For 13 crystals of three elements, the maximum instantaneous d-shell moment and maximum lasting d-shell moment are given in the following table. The values were obtained from calculations with PBEsol+DMFT in w2dynamics 1.1.5 on the bands of Quantum ESPRESSO 7.5. The structures were not relaxed in these calculations. They had already been relaxed with r2SCAN. The DMFT results are for the paramagnetic state at 600 K.

```
crystal                max. instantaneous moment of a d shell (μB)  max. lasting moment of a d shell (μB)
ZrRhAs (half-Heusler)                                          1.2                                    0.0
HfAl2Ru (F-43m)                                                1.5                                    0.0
NbRhSn (half-Heusler)                                          1.7                                    0.0
Nb2GaC (R3m)                                                   1.7                                    0.1
Mo3PC2 (R32)                                                   1.7                                    0.1
Ni2Pt2W (C2/m)                                                 1.0                                    0.1
VRh6Sb (P4/mmm)                                                1.8                                    0.2
Ti4CN2 (I4/mmm)                                                1.6                                    0.2
Ta3VN5 (Cm)                                                    1.8                                    0.7
BaRu2O6 (P-31m)                                                1.8                                    0.7
Ba2MoO4 (I4/mmm)                                               1.9                                    1.0
FeGePb (Ima2)                                                  2.3                                    1.8
MnAg2Sn (Heusler)                                              3.9                                    3.8
```

The maximum instantaneous d-shell moment ranges from 1.0 μB for Ni2Pt2W to 3.9 μB for MnAg2Sn. A larger maximum instantaneous d-shell moment mostly goes with a larger maximum lasting d-shell moment in this table, but not in every case. Not all crystals follow the trend, as NbRhSn and Ni2Pt2W show. The maximum instantaneous d-shell moment is larger for NbRhSn (1.7 μB versus 1.0 μB), but the maximum lasting d-shell moment of NbRhSn, 0.0 μB, is smaller than that of Ni2Pt2W, 0.1 μB.